**Computed elastic constant C33, volume per atom and formation energy for crystals that contain barium**

Listed here are elastic constant C33, volume per atom and formation energy for 12 crystals that contain barium. The values were obtained from calculations with PET-OMat-S in UPET 0.3.1.

```
crystal    structure  C33 (GPa)  volume per atom (Å³)  formation energy (eV/atom)
Cs2BaHfS4      P-3m1         42                31.165                      -1.289
BaFe2AsP        I4mm        128                19.183                      -0.675
Ba3NaP      P6_3/mmc         30                55.125                      -0.470
Ba2ScAsC       P-6m2         78                30.435                      -0.062
BaAg2Se2      I4/mmm         77                25.611                      -0.862
Ba2TaAsS6        R-3         95                24.230                      -1.151
BaZrGa6       P4/mmm         84                21.480                      -0.253
Ba3Te2Se       P-6m2         61                42.143                      -1.827
Ba2MnHgS4     P4/mmm         52                30.481                      -1.199
Ba2SbI          P3m1         33                53.439                      -1.401
BaNi2AsP        I4mm         89                19.465                      -0.711
BaNiCu2          R3m         80                21.038                      -0.022
```

In general, the elastic constant C33 is lower where the volume per atom is larger. Not all crystals follow this pattern. For Ba2TaAsS6, the volume per atom is 24.230 Å³ and thus larger than the 21.038 Å³ of BaNiCu2, while the elastic constant C33 of Ba2TaAsS6 (95 GPa) is higher than that of BaNiCu2 (80 GPa). A mean elastic constant C33 of 98 GPa is found for the 4 crystals that contain arsenic. For the others, the mean is 57 GPa. The elastic constant C33 is highest for BaFe2AsP and lowest for Ba3NaP, with values of 128 GPa and 30 GPa respectively.